## Results for crystals that contain scandium: transverse speed of sound, volume per atom, longitudinal speed of sound and Poisson's ratio

The table lists the transverse speed of sound, volume per atom, longitudinal speed of sound and Poisson's ratio of 11 crystals that contain scandium, calculated with PBE in VASP 6.6.1.

| crystal | structure | transverse speed of sound (km/s) | volume per atom (Å³) | longitudinal speed of sound (km/s) | Poisson's ratio |
|---|---|---|---|---|---|
| ScSb | rock salt | 2.561 | 25.6 | 4.58 | 0.2720 |
| Sc2AlRu3 | P-3m1 | 2.892 | 15.5 | 5.69 | 0.3259 |
| ScZnInO4 | R3m | 3.145 | 13.1 | 6.34 | 0.3371 |
| ScInO3 | P6_3/mmc | 3.348 | 13.2 | 6.63 | 0.3292 |
| LuSc2AlO6 | R3 | 3.827 | 11.4 | 7.17 | 0.3008 |
| Y2ScInN4 | Cm | 3.976 | 13.6 | 6.91 | 0.2524 |
| Sc3SnC | Pm-3m | 4.153 | 18.7 | 6.67 | 0.1838 |
| Sc3In2N5 | I4/mmm | 4.487 | 12.2 | 7.57 | 0.2298 |
| Sc2GaN3 | P-3m1 | 4.510 | 10.9 | 8.14 | 0.2787 |
| Sc3AlO6 | R3 | 4.771 | 11.1 | 8.78 | 0.2906 |
| Sc5InN6 | Cmmm | 5.250 | 11.8 | 8.68 | 0.2113 |

Crystals with a higher longitudinal speed of sound tend to have a smaller volume per atom, though not without exception. Compare Y2ScInN4 and ScZnInO4: the first has the higher longitudinal speed of sound, 6.91 km/s against 6.34 km/s, but its volume per atom is larger, 13.6 Å³ against 13.1 Å³. The largest volume per atom in the table belongs to ScSb, the smallest volume per atom to Sc2GaN3.